## Cobalt-doped crystals compared by gap between filled and empty levels, change in volume per atom and distance to the site's neighbours

Here we collect calculated gap between filled and empty levels, change in volume per atom and distance to the site's neighbours for 7 cobalt-doped crystals. The calculations used PBE and were run in Quantum ESPRESSO.

| crystal | crystal structure | defect | gap between filled and empty levels (eV) | change in volume (%) | mean distance to neighbours (Å) |
|---|---|---|---|---|---|
| Ru4Si3Ge | R3 | Co-doped, cell of 32 atoms | 0.000 | -0.847 | 2.69 |
| Sc2GaInN4 | I4/mmm | Co-doped, cell of 32 atoms | 0.113 | -0.316 | 2.12 |
| Ti3NiO6 | R3 | Co-doped, cell of 40 atoms | 0.000 | -0.322 | 2.11 |
| Li2ZrMoO6 | R3 | Co-doped, cell of 40 atoms | 0.309 | -0.115 | 2.06 |
| YGa6InN8 | P-42m | Co-doped, cell of 32 atoms | 0.000 | -0.209 | 1.99 |
| LaCrO3 | R-3c | Co-doped, cell of 30 atoms | 0.538 | -0.891 | 1.96 |
| CsAlH4 | Pnma | Co-doped, cell of 24 atoms | 2.314 | -16.331 | 1.54 |

The gap between filled and empty levels and the distance to the site's neighbours tend to move in opposite directions here: a larger gap between filled and empty levels usually comes with a smaller distance to the site's neighbours. Co-doped Sc2GaInN4 and Co-doped YGa6InN8 go against this trend. Co-doped Sc2GaInN4 has the larger gap between filled and empty levels of the two (0.113 eV against 0.000 eV), yet its distance to the site's neighbours (2.12 Å) is larger than that of Co-doped YGa6InN8 (1.99 Å).